# Lattice parameter a and shear modulus of crystals of space group Cmc2_1

Below are lattice parameter a and shear modulus for 10 crystals of space group Cmc2_1. They come from calculations with PBE, carried out in VASP.

| crystal | a (Å) | shear modulus (GPa) |
|---|---|---|
| CsKSe3 | 8.11 | 6.2 |
| Si2As2O | 10.46 | 28.8 |
| Ti2N2O | 10.09 | 29.4 |
| Al2InAs3 | 12.43 | 33.6 |
| Si2P2O | 10.09 | 36.5 |
| Al2InP3 | 11.95 | 40.4 |
| Al3As2P | 11.97 | 40.8 |
| Ge2N2O | 9.43 | 60.0 |
| Al3PN2 | 10.19 | 80.5 |
| Al2InN3 | 9.83 | 95.5 |

The shear modulus is highest for Al2InN3, with 95.5 GPa, and lowest for CsKSe3, with 6.2 GPa. Across these crystals, the shear modulus does not follow the lattice parameter a in any obvious way. Taking the 4 crystals that contain nitrogen separately, their mean shear modulus comes to 66.3 GPa, while the others average 31.1 GPa. Down the group the shear modulus decreases step by step: Al2InN3 95.5 GPa, Al2InP3 40.4 GPa, Al2InAs3 33.6 GPa. Si2P2O and Al3PN2 are almost equal in lattice parameter a, at 10.09 Å and 10.19 Å, but clearly apart in shear modulus, at 36.5 GPa and 80.5 GPa.